Calculated work function and density of states near the Fermi level of sheets that contain selenium

This table gives the work function and density of states near the Fermi level for 14 sheets that contain selenium. The values come from calculations with r2SCAN, done in VASP. Before these calculations, the structures were relaxed with PBE.

```
crystal       work function (eV)  DOS within 0.2 eV of the Fermi level (states/eV per atom)
HfSnSe3S                   6.144                                                        0.1
VSnSe4                     5.840                                                        0.4
HfVSe3S                    5.837                                                        0.3
Ti2ReSn2Se10               5.765                                                        0.3
ZrVSe4                     5.751                                                        0.3
Ti2MoSn2Se10               5.653                                                        0.4
VPt2Se6                    5.611                                                        0.3
Ga4Bi2Te3Se6               5.584                                                        0.2
Ti2WSn2Se10                5.566                                                        0.3
ReSnSe2S2                  5.503                                                        0.2
Zr2Te3Se                   4.951                                                        0.2
ReSeS                      4.592                                                        0.3
ReMoSe4                    4.477                                                        0.5
ReTeSe                     4.232                                                        0.3
```

The work function of HfSnSe3S is 6.144 eV, the largest in the table. The work function of ReTeSe is 4.232 eV, the smallest. No clear link between the work function and the density of states near the Fermi level can be seen here. Ti2MoSn2Se10 and Ga4Bi2Te3Se6 are close in work function (5.653 eV, 5.584 eV). They differ clearly in density of states near the Fermi level (0.4 states/eV per atom, 0.2 states/eV per atom). The work function averages 4.914 eV over the 5 crystals that contain rhenium. Over the rest it averages 5.660 eV.